The following table gathers calculated values of the median optical transition energy, onset of strong absorption, extinction coefficient at 193 nm and refractive index at 193 nm for 7 crystals that contain aluminium. All of them come from r2SCAN (shifted to the PBE0 gap) calculations carried out in VASP.

```
crystal    structure  median optical transition energy (eV)  onset of absorption above 10 per μm (eV)  extinction coefficient at 193 nm  refractive index at 193 nm
AlAs        wurtzite                                   5.85                                       4.2                             3.262                        2.43
Al6As5N         P31m                                   5.95                                       4.0                             2.909                        2.48
Al2AsN            Cm                                   6.61                                       4.0                             2.256                        2.67
AlCuS2           R3m                                   7.82                                       3.6                             0.971                        2.83
Al6AsN5         P31m                                   8.98                                       5.7                             1.138                        2.98
AlN         wurtzite                                  11.34                                       7.3                             0.019                        2.39
LaScAl2O6      P-3m1                                  11.88                                       6.3                             0.207                        2.30
```

As a rule, crystals with a higher median optical transition energy tend to have a lower extinction coefficient at 193 nm, though the tendency is not strict. One exception is Al6AsN5: its median optical transition energy of 8.98 eV is higher than that of AlCuS2 (7.82 eV), but its extinction coefficient at 193 nm, 1.138, is higher than the 0.971 of AlCuS2. The median optical transition energy is highest for LaScAl2O6 (11.88 eV) and lowest for AlAs (5.85 eV). If we separate out the 4 crystals that contain arsenic, their mean median optical transition energy comes to 6.85 eV, while the rest average 10.35 eV.